The table below lists the bulk modulus and mean nearest-neighbour distance of 16 crystals that contain aluminium, calculated with PET-OMat-S in UPET.

```
crystal	structure	bulk modulus (GPa)	mean nearest-neighbour distance (Å)
BaEuAl8	Cmmm	54.24	2.810
TiAl2GaSb4	P-4m2	47.40	2.704
Al4AgAu	Cccm	87.08	2.683
Al3Cu2Ag	P4/mmm	101.30	2.639
Li2AlGaGe2	F-43m	60.62	2.603
TiAlNi2	Heusler	163.56	2.549
Mg3AlSi8	R-3m	62.04	2.520
Al2In4As5P	P1	55.59	2.510
Al5Ni2	C2/m	108.14	2.505
TiTa2AlCo8	P3m1	196.91	2.458
Al4CoNi	R-3m	110.60	2.443
HfTi2AlN	Cmcm	140.34	2.265
Sc2AlIn2N5	R3m	186.98	2.230
AlIn2AsN2	Pm	85.45	2.148
Al2GaAsN2	I-4m2	119.00	2.042
Al6GaBN8	F-43m	198.30	1.818
```

Crystals with a larger mean nearest-neighbour distance mostly have a lower bulk modulus. Compare TiAlNi2 and AlIn2AsN2: the mean nearest-neighbour distance is larger for TiAlNi2 (2.549 Å, against 2.148 Å), but the bulk modulus is higher (163.56 GPa, against 85.45 GPa). The smallest mean nearest-neighbour distance belongs to Al6GaBN8, at 1.818 Å. The largest belongs to BaEuAl8, at 2.810 Å.